**Table of Young's modulus, mean nearest-neighbour distance, formation energy and density for crystals that contain oxygen**

The workflow computed Young's modulus, mean nearest-neighbour distance, formation energy and density for 12 crystals that contain oxygen. It used r2SCAN as the method and the unnamed code as the program. The results are collected in the following table.

```
crystal,Young's modulus (GPa),mean nearest-neighbour distance (Å),formation energy (eV/atom),density (g/cm³)
Sr2Ca2As2O (Imm2),88.24,2.65,-1.885,4.0
MgZnGe4O10 (Amm2),202.46,1.86,-1.872,5.3
MgCo2O4 (spinel),222.00,1.92,-1.847,5.2
Y2SiGeO7 (Cm),145.53,1.78,-3.170,4.3
YScO3 (Pmn2_1),165.54,2.17,-3.718,5.2
KLaSn2O6 (Pmm2),239.97,2.18,-2.370,6.3
SiGePb2O8 (Cmm2),226.28,1.89,-1.529,8.1
Ta2O5 (Pmmn),174.63,1.90,-3.075,7.6
ZrSiO4 (F-43m),59.11,1.68,-3.198,2.2
Ti2CO (R-3m),363.30,2.12,-1.993,5.1
NaNbO3 (R3c),136.87,1.99,-2.742,4.5
Ba2ScSbO6 (Fm-3m),247.77,2.19,-2.958,6.4
```

Crystals with a higher Young's modulus mostly have a higher density as well. Ti2CO and Ta2O5 are an example of an exception. Although the Young's modulus of Ti2CO is higher, at 363.30 GPa against 174.63 GPa, its density is lower, at 5.1 g/cm³ against 7.6 g/cm³. The Young's modulus ranges from 59.11 GPa for ZrSiO4 to 363.30 GPa for Ti2CO.